### Net spin moment per atom and degree of spin polarisation near the Fermi level across crystals that contain palladium

Below are 17 crystals that contain palladium. The net spin moment per atom and degree of spin polarisation near the Fermi level in the table come from LDA calculations run in FLEUR. The crystal structures were relaxed with PBEsol beforehand, and these calculations use those geometries. The mean atomic mass is given by the composition, so it does not come out of the calculations.

\begin{tabular}{lrrr}
\hline
crystal & net moment per atom (μB) & degree of spin polarisation (\%) & mean atomic mass (u) \\
\hline
CoPdGe (P6\_3/mmc) & 0.1 & 25 & 79.33 \\
FePdB2 (Imma) & 0.2 & 42 & 45.97 \\
NiPd2Rh (Pmm2) & 0.2 & 8 & 93.61 \\
NiAuPd2 (P3m1) & 0.3 & 59 & 117.13 \\
Ni2Pd (P6\_3/mmc) & 0.5 & 67 & 74.60 \\
LiDyPd4 (F-43m) & 0.8 & 81 & 99.19 \\
Nd2PdO4 (I4/mmm) & 0.8 & 97 & 65.56 \\
Fe2PdRu (Pmmm) & 1.0 & 9 & 79.80 \\
Co2Ni2Pd (R-3m) & 1.0 & 72 & 68.33 \\
MnNiPdPt (Pmmm) & 1.0 & 19 & 103.78 \\
CoPd (CsCl type) & 1.1 & 84 & 82.68 \\
Co3Pd2 (R-3m) & 1.2 & 67 & 77.93 \\
Fe3Pd4Pt (P4/mmm) & 1.3 & 52 & 98.54 \\
Mn3PdN (Pm-3m) & 1.4 & 24 & 57.05 \\
Co5Pd (R32) & 1.4 & 64 & 66.85 \\
MnFe2Ni2Pd (Cm) & 1.6 & 16 & 65.07 \\
Fe5Co4Pd (P4/mmm) & 2.0 & 60 & 62.14 \\
\hline
\end{tabular}

For this set, knowing the net spin moment per atom tells you little about the degree of spin polarisation near the Fermi level. For the 3 crystals that contain manganese, the mean degree of spin polarisation near the Fermi level comes to 20 %, compared with 56 % for all other entries. Of all entries, Nd2PdO4 has the highest degree of spin polarisation near the Fermi level (97 %), while the degree of spin polarisation near the Fermi level of NiPd2Rh is lowest (8 %).